# Crystals of space group I-4 and their elastic constant C33 and volume per atom

We calculated the elastic constant C33 and volume per atom of 13 crystals of space group I-4 with SevenNet-l3i5 in SevenNet 0.13.0. The results are collected in the table below. The mean atomic mass in the table is not a result of the calculations. It follows directly from the chemical formula.

```
crystal     mean atomic mass (u)  C33 (GPa)  volume per atom (Å³)
Si4GeC5                    24.50      295.9                 10.86
Si4SnC5                    29.11      287.4                 11.47
Si4PbC5                    37.96      271.6                 11.70
LaScTaNbO8                 48.81      174.3                 12.86
GaIn2AsN4                  53.79      165.4                 14.38
LiSiBS4                    24.87       66.6                 18.59
Zn2SiGeP4                  44.42      103.3                 19.97
GaTlCu2S4                  66.18       87.6                 20.97
MgBeSi2As4                 48.65       87.2                 21.64
LiGa2CuSe4                 65.73       61.5                 23.19
Na2AlBSe4                  49.96       33.6                 24.04
ScSbO4                     38.45       31.8                 27.19
MgCdPb2As4                106.35       65.0                 30.51
```

Crystals with a larger volume per atom mostly have a lower elastic constant C33. This is a tendency, not a strict rule. The tendency does not hold for GaTlCu2S4 and LiSiBS4. For GaTlCu2S4, the volume per atom is 20.97 Å³ and the elastic constant C33 is 87.6 GPa. For LiSiBS4, they are 18.59 Å³ and 66.6 GPa. So GaTlCu2S4 has the larger volume per atom but the higher elastic constant C33.

Calculations of this kind do not show whether all of these crystals can be made. Some of them exist only on paper.